**Calculated formation energy, volume per atom and density for crystals that contain vanadium**

The following formation energy, volume per atom and density of 14 crystals that contain vanadium were calculated with GPAW at the PBEsol level. Values of mean atomic mass come from the chemical formula rather than from the calculations.

```
crystal              formation energy (eV/atom)  volume per atom (Å³)  mean atomic mass (u)  density (g/cm³)
VPt3 (Cu3Au type)                       -0.4413                  14.5                   159             18.2
NbV3Rh12 (Im-3m)                        -0.4241                  13.6                    93             11.3
Ta3V7Ge6 (P-62m)                        -0.4253                  14.5                    83              9.6
TaV2C3 (P-62c)                          -0.1311                   9.9                    53              8.9
HfVSi2 (Pmmm)                           -0.3792                  14.9                    71              8.0
Ta2VSi6 (C222)                          -0.5603                  13.8                    65              7.8
V6NiSi (P-4m2)                          -0.3375                  12.5                    49              6.5
Sc2NbVAl4Sb4 (C222)                     -0.2843                  18.9                    69              6.1
TiV2C (Cmcm)                            -0.4229                  11.3                    40              6.0
V3AsP2 (Cmcm)                           -0.7697                  13.6                    48              5.9
CsVBr3 (P6_3/mmc)                       -1.3836                  30.8                    85              4.6
TiVO4 (I-4m2)                           -2.6926                  11.0                    27              4.1
NaVZnO4 (Cmcm)                          -2.0193                  11.9                    29              4.1
Rb4VGaF12 (P-3m1)                       -2.8034                  17.0                    38              3.8
```

Among these crystals, the highest density belongs to VPt3 and the lowest density to Rb4VGaF12. As a rule, though not strictly, densities and mean atomic masses rise together in this table. Compare TaV2C3 with CsVBr3: the density is 8.9 g/cm³ against 4.6 g/cm³, while the mean atomic mass is 53 u against 85 u, so the mean atomic mass of TaV2C3 is lower despite its higher density. The lower density of CsVBr3 compared with TaV2C3 comes from looser packing, not from lighter atoms. The volume per atom is 30.8 Å³ against 9.9 Å³, which outweighs the heavier atoms of CsVBr3.